For 9 crystals of two elements I have computed the density and volume per atom with MACE-MPA-0, using MACE. The results are collected in the table below. Note that only the mean atomic mass is not calculated here: it is determined by the formula.

\begin{tabular}{lrrrr}
\hline
crystal & structure & mean atomic mass (u) & density (g/cm³) & volume per atom (Å³) \\
\hline
SiSn & R3m & 73.40 & 4.457 & 27.344 \\
TiTe & NiAs type & 87.73 & 6.782 & 21.480 \\
NaAs & P4/mmm & 48.96 & 3.928 & 20.698 \\
InPd & P3m1 & 110.62 & 9.178 & 20.013 \\
WSn2 & P6\_422 & 140.42 & 12.074 & 19.313 \\
Nb3Au4 & I4/mmm & 152.37 & 14.119 & 17.920 \\
Ga3Pd7 & C2/m & 95.41 & 10.468 & 15.135 \\
VAl2 & P6/mmm & 34.97 & 3.981 & 14.585 \\
ZnF2 & rutile & 34.46 & 4.660 & 12.278 \\
\hline
\end{tabular}

No crystal in the table exceeds Nb3Au4 in density (14.119 g/cm³), and none falls below NaAs (3.928 g/cm³). Looking down the table, I see that the crystals with a higher mean atomic mass mostly show a higher density too. I note an exception in NaAs and ZnF2. Although NaAs has a higher mean atomic mass (48.96 u) than ZnF2 (34.46 u), its density of 3.928 g/cm³ is lower than the 4.660 g/cm³ found for ZnF2. Although its atoms are heavier, NaAs is the less dense of the two because they take up more room, with a volume per atom of 20.698 Å³ against 12.278 Å³ for ZnF2.